The following 8 crystals that contain fluorine are shown with mean nearest-neighbour distance and density. The calculations used PET-OMAD-S and were run in UPET 0.3.1. The mean atomic mass is fixed by the formula. It is not an output of the calculations.

| crystal | structure | mean atomic mass (u) | mean nearest-neighbour distance (Å) | density (g/cm³) |
|---|---|---|---|---|
| K4Cl3F | Pm-3m | 35.22 | 3.0441 | 2.1 |
| K4Br3F | Pm-3m | 51.89 | 3.1801 | 2.7 |
| K2IF | P4/mmm | 56.02 | 3.2459 | 2.7 |
| K2SiF6 | Fm-3m | 24.47 | 1.9682 | 2.8 |
| RbNaTiF6 | F-43m | 30.03 | 2.0466 | 3.0 |
| MgF2 | rutile | 20.77 | 1.9899 | 3.1 |
| CdSnF6 | R-3 | 43.14 | 2.0130 | 4.6 |
| YTeF | R-3m | 78.50 | 2.6782 | 5.5 |

At 3.2459 Å, the mean nearest-neighbour distance of K2IF is the largest here. The mean nearest-neighbour distance of K2SiF6, 1.9682 Å, is the smallest. The mean nearest-neighbour distance and the mean atomic mass tend to go together. A larger mean nearest-neighbour distance usually comes with a higher mean atomic mass. This does not hold for K4Br3F and YTeF. K4Br3F has the larger mean nearest-neighbour distance of the two, 3.1801 Å against 2.6782 Å. Its mean atomic mass of 51.89 u is lower than the 78.50 u of YTeF.